**Band gap and effective hole mass for a set of crystals that contain silicon**

Using CP2K 2026.2 with rev-vdW-DF2, band gap and effective hole mass were computed for 11 crystals that contain silicon, and these values make up the table below. Keep in mind that the mean atomic mass follows from the formula alone.

\begin{tabular}{lrrr}
\hline
crystal & band gap (eV) & hole mass (mₑ) & mean atomic mass (u) \\
\hline
Si2Sn (Imm2) & 0.33 & 0.1 & 58 \\
CaAlSiH (P3m1) & 0.38 & 0.3 & 24 \\
SiGe4PbN8 (C2/m) & 0.52 & 0.8 & 46 \\
ZrSiGe4N8 (C2/m) & 0.64 & 0.4 & 37 \\
Mg2SiSnAs4 (I-4) & 0.79 & 0.2 & 62 \\
SiGeP2 (R3m) & 0.85 & 0.5 & 41 \\
SiS2 (C222\_1) & 2.49 & 1.8 & 31 \\
SiS2 (I-42d) & 2.82 & 1.0 & 31 \\
Si2SnO6 (C2) & 3.21 & 2.8 & 30 \\
Si3GeO8 (Cmmm) & 3.49 & 1.3 & 24 \\
SiO2 (I4\_1/amd) & 5.79 & 2.5 & 20 \\
\hline
\end{tabular}

As a rule, though not without exceptions, a larger effective hole mass goes together with a larger band gap in this table. SiGe4PbN8 runs against this trend. Its effective hole mass is larger than that of Mg2SiSnAs4 (0.8 mₑ against 0.2 mₑ), yet its band gap is smaller (0.52 eV against 0.79 eV). Reading down the column, Si2SnO6 has the largest effective hole mass, 2.8 mₑ, and Si2Sn the smallest, 0.1 mₑ. Averaged over the 3 crystals that contain oxygen, the effective hole mass comes to 2.2 mₑ, compared with 0.6 mₑ for the rest.